## Density of states near the Fermi level and net spin moment per atom computed for a set of films with (110) faces

Listed below are 11 films with (110) faces with their density of states near the Fermi level and net spin moment per atom, all calculated with PBEsol using SIESTA. Structure relaxation had been done separately with PBE.

| crystal | crystal structure | film | DOS within 0.2 eV of the Fermi level (states/eV per atom) | net moment per atom (μB) |
|---|---|---|---|---|
| Fe3Co2Ni(110) | P4/mmm | 6.1 Å | 0.751 | 2.2 |
| Fe2CoNi(110) | Pmmm | 4.1 Å | 1.046 | 2.1 |
| Fe3Pd2Pt(110) | P4/mmm | 5.8 Å | 0.927 | 1.8 |
| Mn2ZnAl(110) | P4/mmm | 3.9 Å | 0.916 | 1.8 |
| MnGaFePt(110) | F-43m | 4.2 Å | 1.330 | 1.7 |
| MnNiSb(110) | half-Heusler | 8.3 Å | 0.338 | 1.3 |
| FeNi3Pt2(110) | – | 12 Å, Fe at the surface | 1.309 | 1.0 |
| AlFe(110) | CsCl type | 8.1 Å | 0.985 | 0.7 |
| BeCo(110) | CsCl type | 7.3 Å | 1.038 | 0.4 |
| HfGa2Co3(110) | – | 12 Å, Hf at the surface | 0.649 | 0.0 |
| Al2CoNi(110) | P4/mmm | 4.1 Å | 0.818 | 0.0 |

Crystals that contain iron, 6 in number, have a mean net spin moment per atom of 1.6 μB, while the rest average 0.7 μB. Within this table, the density of states near the Fermi level cannot be read from the net spin moment per atom.